# Computed effective electron mass and effective hole mass for a set of crystals that contain tellurium

We report the effective electron mass and effective hole mass of 9 crystals that contain tellurium, calculated at the LDA level with GPAW. Structural relaxation was carried out beforehand at the rev-vdW-DF2 level. The mean atomic mass is not a calculated quantity but follows directly from the chemical formula.

```
crystal            electron mass (mₑ)  mean atomic mass (u)  hole mass (mₑ)
Ge4Te3S (Pm)                    0.168                 88.17            0.12
GeBi3SbTe7 (P3m1)               0.111                142.88            0.07
Ge2Sn2TeSe3 (Pm)                0.266                 93.40            0.38
Ge3SnTeSe2S (Pm)                0.238                 81.78            0.43
Ge8Te2Se5S (Pm)                 0.214                 78.95            0.37
GeBi4Te7 (P-3m1)                0.106                150.15            0.08
MoTe2 (P6_3/mmc)                0.490                117.05            1.48
WMo3Te6S2 (Pm)                  0.606                108.45            1.78
Mo2Te3Se (P3m1)                 0.512                108.95            1.76
```

Values of the effective hole mass range from 0.07 mₑ for GeBi3SbTe7 to 1.78 mₑ for WMo3Te6S2. A larger effective hole mass is, for the most part, accompanied by a larger effective electron mass. Comparing Ge3SnTeSe2S with Ge2Sn2TeSe3 illustrates a departure from the trend. With an effective hole mass of 0.43 mₑ against 0.38 mₑ, Ge3SnTeSe2S might be expected to follow the pattern, yet its effective electron mass of 0.238 mₑ is smaller than the 0.266 mₑ found for Ge2Sn2TeSe3. A mean effective hole mass of 0.24 mₑ is obtained for the 6 crystals that contain germanium, as opposed to 1.67 mₑ for the rest of the set.